The mean nearest-neighbour distance, density of states near the Fermi level and formation energy of crystals that contain zirconium, as calculated

The table below gives the mean nearest-neighbour distance, density of states near the Fermi level and formation energy of 13 crystals that contain zirconium, as calculated with PBE in VASP 6.6.1.

| crystal | structure | mean nearest-neighbour distance (Å) | DOS within 0.2 eV of the Fermi level (states/eV per atom) | formation energy (eV/atom) |
|---|---|---|---|---|
| ZrHfAl2Si2 | P-3m1 | 2.69 | 0.753 | -0.29 |
| ZrMoN2 | P-3m1 | 2.23 | 0.336 | -0.84 |
| Zr3NbN4 | Cmmm | 2.27 | 0.395 | -1.57 |
| Mg3Zr | Cu3Au type | 3.15 | 0.940 | 0.04 |
| ZrCu | WC type | 2.84 | 0.970 | 0.15 |
| ZrHf3P3C | Amm2 | 2.46 | 0.340 | -1.16 |
| ZrCuN2 | R-3m | 2.23 | 0.788 | -0.47 |
| Zr2HgN2 | P4mm | 2.21 | 0.417 | -0.79 |
| ZrMoO4F2 | Pmmm | 1.93 | 0.235 | -2.57 |
| ZrTaMn | Imma | 2.72 | 0.796 | -0.14 |
| ZrNb3Si4 | Pm | 2.54 | 0.561 | -0.65 |
| ZrFeP | P-62m | 2.49 | 0.510 | -1.03 |
| ZrHfN | Pmn2_1 | 2.25 | 0.457 | -1.26 |

Where the mean nearest-neighbour distance is larger, the density of states near the Fermi level is mostly higher too. Against this tendency, ZrHf3P3C has a larger mean nearest-neighbour distance than ZrCuN2 (2.46 Å against 2.23 Å) and still a lower density of states near the Fermi level (0.340 states/eV per atom against 0.788 states/eV per atom).

For ZrCuN2 and Zr2HgN2, the mean nearest-neighbour distance is nearly the same, 2.23 Å against 2.21 Å. Their densities of states near the Fermi level, however, are clearly different, 0.788 states/eV per atom against 0.417 states/eV per atom. The mean nearest-neighbour distance is largest for Mg3Zr (3.15 Å) and smallest for ZrMoO4F2 (1.93 Å).

It cannot be concluded from these calculations that all of the crystals can be made. Some of them have so far existed only on paper.